Here we have 8 crystals that contain oxygen. Their minimum direct gap and effective electron mass were computed with vdW-DF2, using SIESTA 5.4.2. For the structures, we relied on a prior relaxation with r2SCAN. The mean atomic mass in the table is not a calculated result: it follows directly from the chemical formula.

| crystal | structure | minimum direct gap (eV) | mean atomic mass (u) | electron mass (mₑ) |
|---|---|---|---|---|
| Y2TaNbO8 | P2 | 3.7 | 48.3 | 3.711 |
| La2TaNbO8 | P2 | 3.7 | 56.6 | 2.323 |
| Sc2TaNbO8 | P2 | 3.6 | 41.0 | 1.892 |
| Sc2TaVO8 | I-4 | 2.5 | 37.5 | 3.246 |
| ZrHfTi2O8 | C2/m | 2.4 | 41.1 | 1.212 |
| Mg3Zn4CdO8 | Pm | 1.7 | 35.9 | 0.252 |
| LaBi3O8 | Cm | 1.2 | 74.5 | 1.820 |
| TiRuO3 | R3c | 0.5 | 39.4 | 1.383 |

The 3 crystals that contain niobium have a mean minimum direct gap of 3.7 eV, and the others one of 1.7 eV. As a rule, crystals with a larger effective electron mass here also have a larger minimum direct gap, though not every pair follows it. The tendency does not hold for LaBi3O8 and ZrHfTi2O8. The effective electron mass is 1.820 mₑ for LaBi3O8 and 1.212 mₑ for ZrHfTi2O8, while the minimum direct gap is 1.2 eV and 2.4 eV respectively, so the minimum direct gap of LaBi3O8 is smaller.